In the table, 9 films that contain bismuth appear with their band gap and mean nearest-neighbour distance. Each value was calculated with r2SCAN+rVV10 in the unnamed plane-wave code.

```
crystal	crystal structure	film	band gap (eV)	mean nearest-neighbour distance (Å)
Th2BiSb(001)	–	13 Å, Bi at the surface	0.00	3.167
Bi2SO2(100)	Pnnm	3.8 Å	2.00	2.240
Sc2Tl5Bi3Te10(11-20)	–	11 Å, Sc at the surface	0.70	3.018
Lu2Tl5Bi3Te10(11-20)	–	11 Å, Lu at the surface	0.65	3.058
NaBiO3(11-20)	R-3	8.4 Å	1.34	2.106
LaNiBi(110)	half-Heusler	4.7 Å	0.69	2.495
Cu3Sn2Bi(10-10)	–	11 Å, Bi at the surface	0.00	2.560
Sr2Ca2BiSbO(100)	I4mm	9.5 Å	0.18	2.723
BiVO4(100)	P4/nbm	8.4 Å	1.57	1.827
```

We split the table into the 4 crystals that contain oxygen and the others. The mean band gap was 1.27 eV for the first group and 0.41 eV for the second. As a rule, though not without exceptions, the crystals with the larger band gap were those with the smaller mean nearest-neighbour distance. One exception was Lu2Tl5Bi3Te10(11-20). Its band gap of 0.65 eV was larger than the 0.00 eV of Cu3Sn2Bi(10-10), but its mean nearest-neighbour distance of 3.058 Å was larger than the 2.560 Å of Cu3Sn2Bi(10-10).